### Table of lattice parameter a and c-axis product of resistivity and mean free path for crystals of space group P4/nmm

The lattice parameter a and c-axis product of resistivity and mean free path reported here for 7 crystals of space group P4/nmm are calculated values. I obtained them with r2SCAN, as implemented in the unnamed code, and list them in the table. The mean atomic mass follows from the formula and does not depend on the calculations.

```
crystal,mean atomic mass (u),a (Å),c-axis product of resistivity and mean free path (×10⁻¹⁶ Ω m²)
TiVAs,57.91,3.4656,31.02
TaPt,188.01,3.3438,19.78
TaPd,143.69,3.2876,20.60
TaRh,141.93,3.2598,15.91
TaNi,119.82,3.1392,14.83
TiVC,36.94,3.0769,11.29
TiVN,37.61,3.0382,16.96
```

Crystals with a larger lattice parameter a tend to have a larger c-axis product of resistivity and mean free path as well, although the trend is not strict. I find a departure from this tendency in TaNi and TiVN. The lattice parameter a is 3.1392 Å for TaNi and 3.0382 Å for TiVN, so it is larger for TaNi, yet the c-axis product of resistivity and mean free path of TaNi, 14.83 ×10⁻¹⁶ Ω m², is smaller than the 16.96 ×10⁻¹⁶ Ω m² of TiVN. The c-axis product of resistivity and mean free path does not vary monotonically along the series TaNi 14.83 ×10⁻¹⁶ Ω m², TaPd 20.60 ×10⁻¹⁶ Ω m², TaPt 19.78 ×10⁻¹⁶ Ω m², in which a single element moves down its group.